Results for tantalum-doped crystals: substitution energy, change in volume per atom and density of states near the Fermi level

I computed the substitution energy, change in volume per atom and density of states near the Fermi level of 10 tantalum-doped crystals at the r2SCAN level with VASP 6.6.1, and the table below summarizes the values.

\begin{tabular}{lrrrrr}
\hline
crystal & crystal structure & defect & substitution energy (eV) & change in volume (\%) & DOS within 0.4 eV of the Fermi level (states/eV per atom) \\
\hline
ScAg & CsCl type & Ta-doped, cell of 32 atoms & 2.44 & -0.8 & 0.9 \\
ZrHf3N4 & P4/mmm & Ta-doped, cell of 32 atoms & 1.89 & -0.8 & 0.3 \\
ScAl & CsCl type & Ta-doped, cell of 32 atoms & 1.49 & -1.1 & 0.5 \\
Nb3S4 & P6\_3/m & Ta-doped, cell of 28 atoms & 0.37 & -0.1 & 0.4 \\
ZrTi2 & P-6m2 & Ta-doped, cell of 36 atoms & 0.17 & -0.7 & 1.1 \\
TiMo7 & Cmmm & Ta-doped, cell of 32 atoms & 0.14 & 0.5 & 0.5 \\
Ir3W & P6\_3/mmc & Ta-doped, cell of 24 atoms & -1.57 & 0.4 & 0.5 \\
Zr3VC4 & Pm-3m & Ta-doped, cell of 32 atoms & -1.65 & 0.8 & 0.3 \\
ReW2O9 & Cmmm & Ta-doped, cell of 24 atoms & -2.05 & 1.1 & 0.1 \\
HfWO4 & Cmmm & Ta-doped, cell of 24 atoms & -3.66 & 0.7 & 0.5 \\
\hline
\end{tabular}

- In this set, the substitution energy is highest for Ta-doped ScAg and lowest for Ta-doped HfWO4.
- Crystals with a larger change in volume per atom tend to have a lower substitution energy, although the trend is not without exceptions.
- For Ta-doped ScAg and Ta-doped ScAl, the trend is reversed: Ta-doped ScAg has the larger change in volume per atom of the two (-0.8 % and -1.1 %), but the substitution energy of Ta-doped ScAg (2.44 eV) is higher than that of Ta-doped ScAl (1.49 eV).

I treat all defects as neutral, and the reference for exchanged atoms is the pure elements.